This table contains 8 crystals that contain niobium. For each, the mean nearest-neighbour distance, formation energy, maximum zone-centre phonon frequency without LO shift and minimum optical phonon frequency were calculated with PET-OMAD-S in UPET.

| crystal | structure | mean nearest-neighbour distance (Å) | formation energy (eV/atom) | max. phonon at Γ, no LO shift (cm⁻¹) | min. optical phonon at Γ (cm⁻¹) |
|---|---|---|---|---|---|
| TaNbMo2 | Cmmm | 2.75 | -0.08 | 229.5 | 87.3 |
| NbMo2 | CdI2 type | 2.73 | -0.07 | 225.0 | 189.6 |
| NbRuMo2 | F-43m | 2.71 | -0.04 | 222.8 | 135.9 |
| Nb3V3GaGe | R3 | 2.52 | -0.24 | 232.7 | 112.7 |
| Ta4NbC5 | C2/m | 2.21 | -0.68 | 671.4 | 87.4 |
| Ta2Nb2C3 | R3m | 2.18 | -0.62 | 692.6 | 67.5 |
| ZrNb7N8 | C2/m | 2.17 | -1.31 | 608.3 | 63.8 |
| NbSi3Ge2C2 | Cm | 2.04 | 0.05 | 937.2 | 63.8 |

For TaNbMo2 and Ta4NbC5, the minimum optical phonon frequency nearly coincides (87.3 cm⁻¹, 87.4 cm⁻¹), while the maximum zone-centre phonon frequency without LO shift separates them (229.5 cm⁻¹, 671.4 cm⁻¹). Ordering the crystals by minimum optical phonon frequency shows that the maximum zone-centre phonon frequency without LO shift is generally lower where the minimum optical phonon frequency is higher. The tendency does not hold for Ta2Nb2C3 compared with ZrNb7N8. Although the minimum optical phonon frequency of Ta2Nb2C3 is higher, at 67.5 cm⁻¹ against 63.8 cm⁻¹, its maximum zone-centre phonon frequency without LO shift of 692.6 cm⁻¹ is higher than the 608.3 cm⁻¹ of ZrNb7N8.